The table lists the volume per atom, elastic constant C11 and elastic constant C44 of 17 crystals that contain iodine, as calculated with PET-OMAD-S in UPET.

| crystal | volume per atom (Å³) | C11 (GPa) | C44 (GPa) |
|---|---|---|---|
| CsGeI3 (cubic perovskite) | 39.7 | 48.37 | 8 |
| AlTlPt4P3I3 (P3m1) | 21.2 | 115.27 | 25 |
| RbSnI3 (cubic perovskite) | 45.6 | 41.50 | 2 |
| InAg2IN2 (I-4m2) | 17.1 | 165.57 | 15 |
| K3I2Br (P4/mmm) | 35.4 | 36.13 | 3 |
| Cu2AuI3 (P3m1) | 28.3 | 59.03 | 11 |
| Na3SI (Pm-3m) | 29.1 | 47.86 | 8 |
| Ti2IN (P-6m2) | 14.9 | 275.39 | 56 |
| CsSnI2Br (P4/mmm) | 43.2 | 44.09 | 4 |
| Mg2AsI (R3m) | 31.2 | 56.12 | 6 |
| Cd2PI (P3m1) | 30.9 | 71.35 | 6 |
| CsAu3IN (P3m1) | 31.7 | 42.02 | 7 |
| SrLi4Se2I2 (P4/mmm) | 27.3 | 43.45 | 8 |
| Cs2SnPbI6 (P4/m) | 45.9 | 20.81 | 5 |
| Cs2GeI5Br (I4mm) | 39.1 | 18.92 | 6 |
| CsGeI3 (R3m) | 40.6 | 27.27 | 8 |
| CsSnI3 (cubic perovskite) | 45.8 | 40.52 | 3 |

In most cases, the elastic constant C11 is lower where the volume per atom is larger. The tendency is not followed by RbSnI3 and Cs2GeI5Br. Although the volume per atom of RbSnI3 is larger (45.6 Å³ against 39.1 Å³), its elastic constant C11 is higher than that of Cs2GeI5Br (41.50 GPa against 18.92 GPa). A similar exception is presented by CsSnI2Br in comparison with K3I2Br. Although a larger volume per atom is computed for CsSnI2Br (43.2 Å³, against 35.4 Å³ for K3I2Br), an elastic constant C11 of 44.09 GPa is obtained, which is higher than the value of 36.13 GPa for K3I2Br. The elastic constant C11 ranges from 18.92 GPa for Cs2GeI5Br to 275.39 GPa for Ti2IN.